Crystals of space group R3m that contain antimony: calculated formation energy, density and minimum direct gap

Using the unnamed code with PBEsol, I obtained formation energy, density and minimum direct gap for 6 crystals of space group R3m that contain antimony. These are listed in the table.

| crystal | formation energy (eV/atom) | density (g/cm³) | minimum direct gap (eV) |
|---|---|---|---|
| Al3In2Sb5 | -0.09 | 4.9 | 0.55 |
| Al3Ga4Sb7 | -0.11 | 5.0 | 0.35 |
| AlGa3Sb4 | -0.12 | 5.2 | 0.18 |
| Al5Sb3P2 | -0.23 | 3.7 | 0.31 |
| Al2SbP | -0.27 | 3.5 | 0.41 |
| Al4SbAs2P | -0.35 | 3.6 | 0.67 |

The highest density in the table belongs to AlGa3Sb4 (5.2 g/cm³), the lowest to Al2SbP (3.5 g/cm³). The formation energy and the density tend to rise together: a higher formation energy usually comes with a higher density. An exception is Al3In2Sb5: its formation energy (-0.09 eV/atom) is higher than that of AlGa3Sb4 (-0.12 eV/atom), yet its density (4.9 g/cm³) is lower than that of AlGa3Sb4 (5.2 g/cm³).